# Table of minimum direct gaps for crystals that contain nitrogen

We calculated the minimum direct gaps of 11 crystals that contain nitrogen with G0W0@PBE as implemented in VASP 6.6.1, and the values are collected in the table. Prior to these calculations, the structures were relaxed with PBEsol. The mean atomic mass was not calculated but followed directly from the formula of each crystal.

```
crystal     structure  minimum direct gap (eV)  mean atomic mass (u)
Ga2InN3         I-4m2                    1.449                  49.4
TiCdN2           R-3m                    2.063                  47.1
CaLiN            Pnma                    2.095                  20.3
Al3InN4          P3m1                    2.587                  31.5
Al2GaInN4        P2/m                    2.720                  36.8
Sc2AlN3          Immm                    2.753                  26.5
Sc2GaN3          Immm                    2.763                  33.6
Li2SiN2        I4/mmm                    3.195                  14.0
Al3Ga2InN6         Cm                    3.636                  34.9
AlBN2          Pmc2_1                    6.218                  16.5
Si2N2O         Cmc2_1                    7.090                  20.0
```

The largest minimum direct gap in the set belonged to Si2N2O, at 7.090 eV, while Ga2InN3 had the smallest minimum direct gap, at 1.449 eV. When the crystals were compared pairwise, the one with the larger minimum direct gap usually had the lower mean atomic mass.

Compared with CaLiN, Al3Ga2InN6 had a larger minimum direct gap (3.636 eV against 2.095 eV) but a higher mean atomic mass (34.9 u against 20.3 u), contrary to the trend. A similar minimum direct gap did not imply a similar mean atomic mass: TiCdN2 (2.063 eV) and CaLiN (2.095 eV) had values of mean atomic mass of 47.1 u and 20.3 u, respectively.